Collected here are the volume per atom, density and bulk modulus of 15 crystals that contain arsenic, as obtained from SevenNet-l3i5 calculations in SevenNet 0.13.0.

```
crystal	structure	volume per atom (Å³)	density (g/cm³)	bulk modulus (GPa)
NiPtAs4	P2_1/c	17.4	8.788	126.94
TaNb3Ge4Sb2As2	I4mm	18.4	8.584	152.44
Ni5GeAs	P4/mmm	12.3	8.521	163.27
Ti2NbAs2C	P3m1	15.1	6.443	144.55
V6AlAs	Pm-3	13.7	6.177	163.53
La2AsO2	I4/mmm	21.1	6.065	54.00
Sb5As3	R3m	28.7	6.029	33.24
GaIn5SbAs4P	Cm	29.2	5.202	47.21
NbAsO4	Cmmm	12.4	5.174	138.77
Ga5SbAs3P	R3m	24.2	4.984	60.20
In2AsP	Pm	28.0	4.970	52.04
AlGa3Sb2As2	P-4m2	26.8	4.879	51.55
Ga2InAsP2	Cm	23.6	4.596	60.96
Al2Ga2As3P	Fmm2	22.9	4.075	68.08
Li6AsPO8	P23	10.3	2.764	63.38
```

A tendency can be seen for the volume per atom to be smaller in crystals whose bulk modulus is higher. TaNb3Ge4Sb2As2 and Li6AsPO8 run against this tendency: the bulk modulus of TaNb3Ge4Sb2As2 is higher (152.44 GPa against 63.38 GPa), yet its volume per atom is larger (18.4 Å³ against 10.3 Å³). The bulk modulus spans from 33.24 GPa for Sb5As3 up to 163.53 GPa for V6AlAs.

Whether all of these crystals can actually be made is not shown by calculations of this kind, and some of them exist only on paper.